For each of 11 point defects in crystals that contain gallium, the file records the maximum gap near the Fermi level and substitution energy as calculated with r2SCAN using VASP 6.6.1.

```
crystal	crystal structure	defect	max. gap near the Fermi level (eV)	substitution energy (eV)
Al3GaO6	Cm	N-doped, cell of 40 atoms	3.12	5.7
Sc2GaN3	Cmc2_1	Mg-doped, cell of 36 atoms	1.65	3.3
Al2GaInN4	Cm	Mg-doped, cell of 32 atoms	2.27	3.0
Ga3AlN4	P-43m	B-doped, cell of 32 atoms	2.82	2.3
Al3Ga4As5P2	R3m	Si-doped, cell of 42 atoms	1.27	1.8
GaN	wurtzite	Fe-doped, cell of 48 atoms	1.89	1.6
Ga3AlAs4	P3m1	Si-doped, cell of 32 atoms	1.02	1.6
Zn2GaNO2	Cmc2_1	Ge-doped, cell of 36 atoms	1.48	1.5
GaCuSe2	I-42d	Cd-doped, cell of 40 atoms	0.42	0.8
AlGa2As2P	Imm2	Sb-doped, cell of 30 atoms	1.65	0.8
Ga2In6As7P	Pm	Zn-doped, cell of 32 atoms	0.35	0.8
```

N-doped Al3GaO6 has the largest maximum gap near the Fermi level of all entries, at 3.12 eV. At the other end is Zn-doped Ga2In6As7P, with 0.35 eV. Sorting the table by maximum gap near the Fermi level shows that the substitution energy is mostly higher where the maximum gap near the Fermi level is larger, though not in every case. Sb-doped AlGa2As2P and Si-doped Ga3AlAs4 go against this tendency. The maximum gap near the Fermi level of Sb-doped AlGa2As2P is larger (1.65 eV compared with 1.02 eV), but its substitution energy, at 0.8 eV, is lower than the 1.6 eV of Si-doped Ga3AlAs4. Splitting the table, the 4 crystals that contain arsenic average 1.07 eV in maximum gap near the Fermi level, and the remainder 1.95 eV.